Here we look at 6 crystals that contain iridium. Their Fermi velocity and mean nearest-neighbour distance were calculated with PBEsol, using GPAW 26.7.0, and are collected in the table.

| crystal | mean Fermi velocity (×10⁵ m/s) | mean nearest-neighbour distance (Å) |
|---|---|---|
| LiBeCuIr (F-43m) | 8.7 | 2.402 |
| PdIr2 (I4/mmm) | 4.2 | 2.663 |
| IrMo (P-3m1) | 4.8 | 2.665 |
| AuIr (CsCl type) | 3.6 | 2.730 |
| InCuAgIr (Pmmm) | 6.8 | 2.733 |
| ZrIr3 (Cu3Au type) | 5.2 | 2.778 |

The largest mean nearest-neighbour distance in the table is that of ZrIr3, at 2.778 Å. At the other end stands LiBeCuIr, with 2.402 Å. Knowing the mean nearest-neighbour distance of a crystal here tells us little about its Fermi velocity. Compare AuIr with InCuAgIr. Their mean nearest-neighbour distances are almost equal, 2.730 Å and 2.733 Å, while their Fermi velocities differ clearly: 3.6 ×10⁵ m/s against 6.8 ×10⁵ m/s.